## Computed longitudinal speed of sound, transverse speed of sound, bulk modulus and Young's modulus across crystals of space group Pmma

Table of longitudinal speed of sound, transverse speed of sound, bulk modulus and Young's modulus, calculated with PBEsol in VASP, covering 14 crystals of space group Pmma.

| crystal | longitudinal speed of sound (km/s) | transverse speed of sound (km/s) | bulk modulus (GPa) | Young's modulus (GPa) |
|---|---|---|---|---|
| VWB4 | 7.8 | 4.5 | 320 | 476.8 |
| OsRe | 5.9 | 3.4 | 426 | 634.4 |
| ScInN2 | 6.5 | 3.2 | 157 | 156.6 |
| ScTi | 5.8 | 3.1 | 78 | 98.9 |
| IrW | 5.5 | 3.1 | 367 | 518.4 |
| VPt | 5.5 | 3.0 | 267 | 339.7 |
| PtW | 5.1 | 2.8 | 330 | 422.8 |
| ZnCdSnO4 | 5.7 | 2.7 | 146 | 135.0 |
| PtRe | 5.1 | 2.6 | 358 | 391.8 |
| CoW | 5.3 | 2.6 | 309 | 284.4 |
| TaPt | 4.7 | 2.5 | 271 | 315.2 |
| MgZn | 4.4 | 2.1 | 57 | 51.7 |
| Nb3V | 5.3 | 2.1 | 183 | 100.6 |
| MgCd | 3.8 | 2.0 | 51 | 58.1 |

In crystals whose longitudinal speed of sound is higher, the transverse speed of sound is mostly higher. The trend fails for CoW and PtW. Although the longitudinal speed of sound of CoW is higher (5.3 km/s, against 5.1 km/s), its transverse speed of sound is lower, at 2.6 km/s against 2.8 km/s. The 3 crystals that contain vanadium have a mean longitudinal speed of sound of 6.2 km/s, the others one of 5.3 km/s.